### Crystals of space group P4_2/nmc: formation energy, band gap and volume per atom

I calculated the formation energy, band gap and volume per atom of 13 crystals of space group P4_2/nmc with PBEsol, using VASP 6.6.1, and the values are collected in the table below. The column with the mean atomic mass is taken from the formula, not from the calculations.

| crystal | formation energy (eV/atom) | mean atomic mass (u) | band gap (eV) | volume per atom (Å³) |
|---|---|---|---|---|
| Cd3As2 | -0.0351 | 97 | 0.00 | 25.48 |
| Zn3Sb2 | 0.0689 | 88 | 0.00 | 24.11 |
| Zn3As2 | -0.0875 | 69 | 0.00 | 19.96 |
| Sn2OF2 | -1.8734 | 58 | 1.94 | 16.85 |
| CsScCl4 | -2.0755 | 53 | 4.57 | 37.27 |
| Mg3As2 | -0.5891 | 45 | 1.19 | 23.69 |
| Ge2OF2 | -1.6727 | 40 | 2.72 | 15.14 |
| CsClO4 | -0.7850 | 39 | 5.66 | 19.71 |
| RbClO4 | -0.7617 | 31 | 5.56 | 17.43 |
| Ca4OF6 | -3.7803 | 26 | 4.84 | 14.28 |
| KClO4 | -0.7450 | 23 | 5.52 | 16.01 |
| Mg4OF6 | -3.3537 | 21 | 5.30 | 10.29 |
| NaClO4 | -0.6290 | 20 | 5.08 | 14.12 |

- Of all the crystals here, CsScCl4 has the largest volume per atom, 37.27 Å³, and Mg4OF6 the smallest volume per atom, 10.29 Å³.
- There is a loose tendency for crystals with a larger volume per atom to have a higher mean atomic mass too.
- An exception I noticed is CsScCl4: its volume per atom of 37.27 Å³ is above the 24.11 Å³ of Zn3Sb2, but its mean atomic mass, 53 u, is lower than the 88 u I get for Zn3Sb2.
- For the series NaClO4 14.12 Å³, KClO4 16.01 Å³, RbClO4 17.43 Å³, CsClO4 19.71 Å³, the volume per atom increases at each step down the group.

The band gaps here are from PBEsol, which usually gives smaller values than measurements.